### Calculated maximum atomic spin moments for crystals with the spinel structure

For 8 crystals with the spinel structure, I give the maximum atomic spin moments below. These are calculated values, obtained with PBE as implemented in CP2K 2026.2. Structures had been relaxed with PBEsol prior to these runs. Unlike the other columns, the mean atomic mass follows from the formula alone.

```
crystal,mean atomic mass (u),max. spin moment of an atom (μB)
Cr2FeO4,31.98,0.0
Al2CuO4,25.93,0.6
Fe2GeN4,34.34,1.8
MgCr2O4,27.47,3.1
GeFe2O4,35.47,3.7
Mn2FeO4,32.82,4.0
MnRh2O4,46.39,4.6
Lu2MnS4,76.16,4.7
```

As a rule, the maximum atomic spin moment is larger where the mean atomic mass is higher, with some exceptions. Cr2FeO4 and Al2CuO4 do not fit the tendency. With 31.98 u against 25.93 u, Cr2FeO4 has the higher mean atomic mass, while its maximum atomic spin moment of 0.0 μB is smaller than the 0.6 μB of Al2CuO4. Mean maximum atomic spin moment: 4.4 μB for the 3 crystals that contain manganese, 1.8 μB for all others. The largest maximum atomic spin moment in the table belongs to Lu2MnS4, at 4.7 μB, and the smallest to Cr2FeO4, at 0.0 μB.